The densities of states near the Fermi level of some crystals that contain titanium

For 10 crystals that contain titanium, we worked out the densities of states near the Fermi level. The method was r2SCAN, and the program was Quantum ESPRESSO. The table shows the values. The structures used here come from an earlier relaxation with PBEsol. We did not calculate the mean atomic mass. It comes directly from the formula of each crystal.

```
crystal            DOS within 0.2 eV of the Fermi level (states/eV per atom)  mean atomic mass (u)
TiMoSi (P-62m)                                                           0.8                 57.30
TiN (rock salt)                                                          0.4                 30.94
HfTiMo2 (P2/m)                                                           1.0                104.56
Ti3NiSi4 (Pm)                                                            0.4                 39.33
TiCoSi (P-62m)                                                           0.6                 44.96
ZrTiSi2 (P2_1/m)                                                         0.3                 48.82
Zr2TiC (P6_3/mmc)                                                        0.5                 60.58
Ti2TaMo3 (Cmmm)                                                          1.0                 94.09
TiSi (Pnma)                                                              0.3                 37.98
TiNb3Al2C2 (P3m1)                                                        0.4                 50.57
```

The density of states near the Fermi level and the mean atomic mass tend to rise together. A crystal with a higher density of states near the Fermi level usually has a higher mean atomic mass too. TiN does not fit the trend when compared with ZrTiSi2. It has the higher density of states near the Fermi level of the two (0.4 states/eV per atom and 0.3 states/eV per atom). However, its mean atomic mass is lower (30.94 u and 48.82 u). TiCoSi and TiNb3Al2C2 are also an exception. TiCoSi has the higher density of states near the Fermi level (0.6 states/eV per atom against 0.4 states/eV per atom), but its mean atomic mass is lower (44.96 u against 50.57 u). Of the crystals in the table, 3 contain molybdenum. On average, their density of states near the Fermi level is 0.9 states/eV per atom. For the remaining ones it is 0.4 states/eV per atom.